Values of density and volume per atom in crystals of space group Fm-3m

This entry gives the calculated density and volume per atom for 14 crystals of space group Fm-3m, obtained with LDA in Quantum ESPRESSO 7.5. The mean atomic mass listed here derives from the formula and needs no calculation.

```
crystal	mean atomic mass (u)	density (g/cm³)	volume per atom (Å³)
K3Sb	60	2.9	34.3
Ca2FeI6	100	5.4	30.5
Ba2ScSbS6	63	4.5	23.6
La2HfFeS6	70	6.1	19.2
Au3Mo	172	17.6	16.2
Mo3Te	104	10.7	16.1
LiAg7	95	10.0	15.8
Ba2RuH6	42	5.2	13.6
Ba2HfTiO6	60	7.6	13.1
Mg2HfTiO6	37	5.2	11.8
Sr2RuH6	31	4.6	11.4
La2MnCoO6	49	7.6	10.6
Ca2RuH6	21	3.6	9.7
Mg2RuH6	17	3.7	7.7
```

Of all entries, K3Sb has the largest volume per atom (34.3 Å³) and Mg2RuH6 the smallest volume per atom (7.7 Å³). Crystals with a higher mean atomic mass tend to have a larger volume per atom as well, though not in every case. One exception involves Mo3Te and K3Sb. The mean atomic mass of Mo3Te (104 u) exceeds that of K3Sb (60 u), while its volume per atom (16.1 Å³) is smaller than that of K3Sb (34.3 Å³). A mean volume per atom of 10.6 Å³ holds for the 4 crystals that contain ruthenium, against 19.1 Å³ for the rest. In the series Mg2RuH6 7.7 Å³, Ca2RuH6 9.7 Å³, Sr2RuH6 11.4 Å³, Ba2RuH6 13.6 Å³, one element moves down its group of the periodic table, and the volume per atom rises at each step.